The table lists the band gap on the k-point mesh, maximum atomic spin moment and formation energy of 15 crystals of space group R3, calculated with PBE+U in VASP 6.6.1. Gaps under 0.1 eV are given as zero.

\begin{tabular}{lrrr}
\hline
crystal & gap on the k-point mesh (eV) & max. spin moment of an atom (μB) & formation energy (eV/atom) \\
\hline
Ni3PO4F3 & 3.8 & 1.8 & -2.01 \\
ScFe2BiO6 & 2.3 & 4.2 & -2.22 \\
FeCo2MoO6 & 0.4 & 4.2 & -1.58 \\
Eu14Ga3As9P3 & 0.0 & 6.7 & -1.03 \\
Mg3Mn3B4O12 & 2.9 & 4.6 & -2.70 \\
Al3FeB6O15 & 2.8 & 4.3 & -2.90 \\
FeNi2TeO6 & 0.0 & 4.2 & -1.40 \\
GaNi2SbO6 & 1.7 & 1.8 & -1.74 \\
TiVNi2O6 & 1.4 & 1.8 & -2.28 \\
Cr2AuBiO6 & 0.3 & 2.9 & -1.54 \\
CrAl3O6 & 4.0 & 2.9 & -3.15 \\
LiYCo6O8 & 1.2 & 2.6 & -1.61 \\
Fe3Co3B4O12 & 2.8 & 3.7 & -2.06 \\
MnFe2AsO6 & 1.3 & 4.6 & -1.73 \\
Fe2NiMoO6 & 1.4 & 3.8 & -1.64 \\
\hline
\end{tabular}

There is an inverse tendency: where the formation energy is higher, the band gap on the k-point mesh is usually smaller. Compare Ni3PO4F3 and TiVNi2O6: the formation energy is -2.01 eV/atom for Ni3PO4F3 and -2.28 eV/atom for TiVNi2O6, so Ni3PO4F3 has the higher formation energy. Its band gap on the k-point mesh is nevertheless larger, at 3.8 eV against 1.4 eV. The 3 crystals that contain boron have a mean formation energy of -2.55 eV/atom, against -1.83 eV/atom for the others.